For 13 crystals that contain molybdenum, we calculated density, mean nearest-neighbour distance and density of states near the Fermi level with PBE as implemented in GPAW, and the results are collected below. Unlike the other columns, the mean atomic mass needs no calculation, since the formula fixes it.

| crystal | density (g/cm³) | mean nearest-neighbour distance (Å) | DOS within 0.2 eV of the Fermi level (states/eV per atom) | mean atomic mass (u) |
|---|---|---|---|---|
| MoSeO2 (P4/mmm) | 4.7 | 2.0552 | 0.18 | 51.73 |
| MoP2 (C2/m) | 5.9 | 2.4016 | 0.25 | 52.63 |
| TaReMo2P4 (Pmm2) | 9.6 | 2.4669 | 0.38 | 85.37 |
| MoSeO6 (P4/mmm) | 4.2 | 1.8739 | 0.52 | 33.86 |
| WMo2 (CdI2 type) | 13.1 | 2.7400 | 0.56 | 125.25 |
| TiAl2Mo (Pmmm) | 5.2 | 2.7244 | 0.57 | 49.45 |
| MoH (P4_2/mmc) | 8.5 | 1.8348 | 0.57 | 48.48 |
| TiTaMo6 (P4/mmm) | 10.4 | 2.7470 | 0.59 | 100.56 |
| TaMoN (R3m) | 12.6 | 2.1558 | 0.62 | 96.97 |
| ZrNi6Mo (Pmm2) | 8.9 | 2.4996 | 0.82 | 67.42 |
| OsMo3 (Pm-3n) | 12.8 | 2.5662 | 1.06 | 119.52 |
| AgMo (CsCl type) | 10.2 | 2.7866 | 1.40 | 101.91 |
| HfCo4Mo (F-43m) | 11.0 | 2.5198 | 1.72 | 85.03 |

On the whole, the mean atomic mass follows the density: a crystal with a higher density usually has a higher mean atomic mass. The tendency does not hold for MoH and MoSeO2. The density is 8.5 g/cm³ for MoH and 4.7 g/cm³ for MoSeO2, while the mean atomic mass is 48.48 u and 51.73 u respectively, so the mean atomic mass of MoH is lower. MoSeO2 has heavier atoms than MoH, yet it is less dense. That is because its atoms take up more room: 18.2 Å³ per atom compared with 9.5 Å³. AgMo and TaMoN form one more exception. Although TaMoN has the higher density (12.6 g/cm³, compared with 10.2 g/cm³ for AgMo), the mean atomic mass of TaMoN is lower, at 96.97 u against 101.91 u. AgMo is less dense than TaMoN even though its atoms are heavier. The reason is that they take up more room, 16.7 Å³ per atom against 12.8 Å³. For the density, the extremes are WMo2 (13.1 g/cm³) and MoSeO6 (4.2 g/cm³).